Computed volume per atom, longitudinal speed of sound, elastic constant C33 and transverse speed of sound for crystals that contain gallium

We worked through 9 crystals that contain gallium in Quantum ESPRESSO 7.5, computing the volume per atom, longitudinal speed of sound, elastic constant C33 and transverse speed of sound of each with PBE, and the results went into the table below.

\begin{tabular}{lrrrrr}
\hline
crystal & structure & volume per atom (Å³) & longitudinal speed of sound (km/s) & C33 (GPa) & transverse speed of sound (km/s) \\
\hline
GaIn2As3 & P3m1 & 27.7 & 4.10 & 102.0 & 2.286 \\
Al3GaS6 & R3 & 17.8 & 6.94 & 168.6 & 3.785 \\
GaInN2 & P3m1 & 13.8 & 6.04 & 283.6 & 3.304 \\
ScGaCu2O4 & P-3m1 & 12.2 & 6.27 & 392.7 & 3.104 \\
AlGaO3 & R32 & 9.4 & 8.46 & 380.3 & 4.694 \\
GaIn2P3 & P3m1 & 24.6 & 5.00 & 129.7 & 2.829 \\
GaIn2Sb3 & P3m1 & 34.4 & 3.50 & 73.8 & 1.954 \\
ScGaIn2O6 & R3 & 12.0 & 6.47 & 229.9 & 3.301 \\
Ga2MoO6 & P4\_2/mnm & 10.7 & 7.33 & 398.2 & 3.953 \\
\hline
\end{tabular}

- On the whole, longitudinal speed of sound and transverse speed of sound moved together here. Where the longitudinal speed of sound was higher, the transverse speed of sound was mostly higher.
- One exception was ScGaCu2O4 against GaInN2. ScGaCu2O4 had the higher longitudinal speed of sound (6.27 km/s against 6.04 km/s), yet its transverse speed of sound was lower, 3.104 km/s against 3.304 km/s.
- The highest longitudinal speed of sound in the table belonged to AlGaO3 (8.46 km/s), and the lowest longitudinal speed of sound belonged to GaIn2Sb3 (3.50 km/s).